A table of crystals that contain sodium with their exciton binding energy and energy of the first bright exciton

For 7 crystals that contain sodium, the exciton binding energy and energy of the first bright exciton given below were calculated with HSE06+BSE using VASP. A relaxation with r2SCAN preceded these calculations and fixed the structures. Only the mean atomic mass is taken from the formula. The other values are calculated.

| crystal | binding energy of the lowest direct exciton (eV) | mean atomic mass (u) | first bright exciton (eV) |
|---|---|---|---|
| Na3TaSe3S (R3m) | 2.349 | 64.86 | 1.85 |
| NaIO3 (P6_3) | 2.081 | 39.58 | 3.62 |
| NaNbO3 (R-3) | 1.266 | 32.78 | 4.56 |
| NaBO2 (I-42d) | 1.036 | 16.45 | 7.37 |
| NaYO2 (R-3m) | 0.846 | 35.97 | 5.12 |
| NaPN2 (I-42d) | 0.691 | 20.49 | 5.61 |
| Na2BeSnS4 (I-4) | 0.367 | 37.74 | 3.08 |

Of all entries, NaBO2 has the highest energy of the first bright exciton (7.37 eV) and Na3TaSe3S has the lowest (1.85 eV). The energy of the first bright exciton and the mean atomic mass tend to move in opposite directions: a higher energy of the first bright exciton usually means a lower mean atomic mass. The tendency does not hold for NaIO3 and Na2BeSnS4. Although NaIO3 has the higher energy of the first bright exciton, 3.62 eV compared with 3.08 eV, its mean atomic mass of 39.58 u is higher than the 37.74 u of Na2BeSnS4.